## Maximum atomic spin moment and band gap on the k-point mesh of crystals of space group C2/m that contain fluorine

Calculated values of the maximum atomic spin moment and band gap on the k-point mesh for 12 crystals of space group C2/m that contain fluorine are summarized below. The calculations used r2SCAN as implemented in VASP 6.6.1. The geometries were taken from a preceding relaxation with PBE+U. A gap below 0.1 eV counts as zero. Unlike the other columns, the mean atomic mass is fixed by the formula and was not calculated.

\begin{tabular}{lrrr}
\hline
crystal & max. spin moment of an atom (μB) & mean atomic mass (u) & gap on the k-point mesh (eV) \\
\hline
Rb2Mn2O3F2 & 3.8 & 41 & 0.00 \\
NaHf2FeF11 & 3.7 & 43 & 1.26 \\
Rb2HfFe3F12 & 3.7 & 41 & 1.20 \\
Rb2ZnFe3F12 & 4.2 & 35 & 0.00 \\
Ba2Mg2CoF10 & 2.8 & 38 & 2.03 \\
Zr2FeAgF11 & 3.7 & 37 & 0.00 \\
NaTi2NiF11 & 1.8 & 26 & 2.66 \\
Tl2CoAgF6 & 3.0 & 69 & 0.00 \\
MnFe2F9 & 4.3 & 28 & 0.42 \\
KZnCoF6 & 3.2 & 31 & 0.98 \\
RbKMnF5 & 3.8 & 34 & 0.00 \\
Sr2Zn2CoF10 & 2.8 & 37 & 2.05 \\
\hline
\end{tabular}

- The band gap on the k-point mesh and the maximum atomic spin moment broadly move in opposite directions: a larger band gap on the k-point mesh usually goes with a smaller maximum atomic spin moment.
- NaHf2FeF11 runs against this trend. Its band gap on the k-point mesh is larger than that of Tl2CoAgF6 (1.26 eV against 0.00 eV), yet its maximum atomic spin moment is larger (3.7 μB against 3.0 μB).
- The tendency likewise fails for MnFe2F9 and Zr2FeAgF11. At 0.42 eV, the band gap on the k-point mesh of MnFe2F9 is larger than the 0.00 eV of Zr2FeAgF11, while its maximum atomic spin moment, at 4.3 μB, is larger than that of Zr2FeAgF11 (3.7 μB).
- The 5 crystals that contain iron have a mean maximum atomic spin moment of 3.9 μB, the others one of 3.0 μB.